Each row is one of 15 crystals that contain scandium. The columns give shear modulus and formation energy. Every value was calculated with PBE, using GPAW.

| crystal | structure | shear modulus (GPa) | formation energy (eV/atom) |
|---|---|---|---|
| ScSn3N4 | Pm-3m | 58 | 0.0829 |
| ScGe4Sn3 | Pm-3m | 12 | 0.0437 |
| Sc3AlGe | Pm-3m | 38 | -0.1429 |
| Sc3AlSi | Pm-3m | 41 | -0.1482 |
| Sc3GaGe | Pm-3m | 37 | -0.1753 |
| ScTaPd2Sn2 | R3m | 53 | -0.5631 |
| ScPb3Se4 | Pm-3m | 22 | -0.6762 |
| ScInN2 | R-3m | 99 | -0.7571 |
| ScCuTe2 | P3m1 | 23 | -0.7640 |
| Sc2InN3 | I4/mmm | 124 | -1.1243 |
| ScSe | rock salt | 40 | -1.5998 |
| ScS | rock salt | 55 | -1.8985 |
| ScAsO4 | I-4 | 7 | -2.1374 |
| Sc2AlBiO6 | R-3 | 71 | -2.6464 |
| ScF3 | ReO3 type | 43 | -3.9708 |

At the top of the shear modulus range is Sc2InN3, with 124 GPa. At the bottom is ScAsO4, with 7 GPa. The formation energy and the shear modulus show no clear relation in this table.